Table of mean nearest-neighbour distance and longitudinal speed of sound: crystals of two elements

For 11 crystals of two elements, the mean nearest-neighbour distance and longitudinal speed of sound were calculated with PET-OMAD-S, using UPET. The values are collected below.

```
crystal    structure  mean nearest-neighbour distance (Å)  longitudinal speed of sound (km/s)
HgTe       rock salt                                 3.00                                2.64
WPb2          P6_222                                 2.97                                3.27
RhBi       NiAs type                                 2.76                                3.82
HgPd3     Cu3Au type                                 2.81                                3.85
LaZn5         P6/mmm                                 2.68                                4.18
Ir3Si2         P-3m1                                 2.41                                4.97
Sn3N4           P31c                                 2.03                                5.72
V2Mo     cubic Laves                                 2.59                                6.17
TiRu       CsCl type                                 2.64                                6.26
NbAl12          Im-3                                 2.75                                6.61
CoSi           P2_13                                 2.30                                7.50
```

In most cases a crystal whose longitudinal speed of sound is higher than another's has a mean nearest-neighbour distance that is smaller. This does not hold for NbAl12 against Ir3Si2. With 6.61 km/s its longitudinal speed of sound is higher than the 4.97 km/s of Ir3Si2, but its mean nearest-neighbour distance is larger: 2.75 Å compared with 2.41 Å. A further case is TiRu compared with Sn3N4. Although TiRu has the higher longitudinal speed of sound of the two, at 6.26 km/s against 5.72 km/s, it shows the larger mean nearest-neighbour distance, 2.64 Å against 2.03 Å.